# Table of mean nearest-neighbour distance and shear modulus: crystals of space group P3m1

This entry records mean nearest-neighbour distance and shear modulus for 9 crystals of space group P3m1. None of the values are measured: each comes from a PET-OMat-S calculation in UPET.

| crystal | mean nearest-neighbour distance (Å) | shear modulus (GPa) |
|---|---|---|
| La2Zn3Ni3PdGe3 | 2.6395 | 39.8 |
| Ta2ReMoP4 | 2.4811 | 119.9 |
| AlWCN | 1.9656 | 58.7 |
| CdHg4S5 | 2.5904 | 16.1 |
| MgHgSe2 | 2.6360 | 15.0 |
| Al3Ga3As5P | 2.4575 | 40.3 |
| TaVMoP3 | 2.4470 | 122.4 |
| MgCdHgTe3 | 2.8482 | 12.7 |
| Al2RhIr | 2.5326 | 52.7 |

There is a general tendency in the table for a higher shear modulus to go with a smaller mean nearest-neighbour distance, although it does not hold for every pair. Compare La2Zn3Ni3PdGe3 and CdHg4S5. Although La2Zn3Ni3PdGe3 has the higher shear modulus (39.8 GPa, with 16.1 GPa for CdHg4S5), its mean nearest-neighbour distance is larger, at 2.6395 Å against 2.5904 Å.